Band gaps for a set of crystals of space group P3m1 that contain sulfur

We used VASP with HSE06 to calculate the band gaps of 12 crystals of space group P3m1 that contain sulfur. The table shows the values. Before these calculations, the structures were relaxed with r2SCAN. Unlike the other columns, the mean atomic mass comes from the formula, not from the calculations.

| crystal | mean atomic mass (u) | band gap (eV) |
|---|---|---|
| MgZn2SeS2 | 50 | 2.8 |
| Zn4SeS3 | 55 | 2.8 |
| Zn3Se2S | 64 | 2.6 |
| Zn3CdSeS3 | 60 | 2.5 |
| ZnCd3S4 | 66 | 2.3 |
| Zn2Cd2SeS3 | 66 | 2.3 |
| Cd3SeS2 | 80 | 1.7 |
| Cd3Se2S | 88 | 1.6 |
| Zn2TeS | 73 | 1.2 |
| Cd5HgTe3S3 | 103 | 0.4 |
| Hg6Te3Se2S | 148 | 0.0 |
| Hg3Se2S | 132 | 0.0 |

The band gap tends to fall as the mean atomic mass rises. Compare Zn3Se2S and Zn3CdSeS3. The mean atomic mass is 64 u for Zn3Se2S and 60 u for Zn3CdSeS3. The band gap of Zn3Se2S, 2.6 eV, is nevertheless larger than that of Zn3CdSeS3, 2.5 eV.

For the 3 crystals that contain mercury, the mean band gap is 0.1 eV, against 2.2 eV for the rest. The band gap decreases steadily down the group (Zn3Se2S 2.6 eV, Cd3Se2S 1.6 eV, Hg3Se2S 0.0 eV).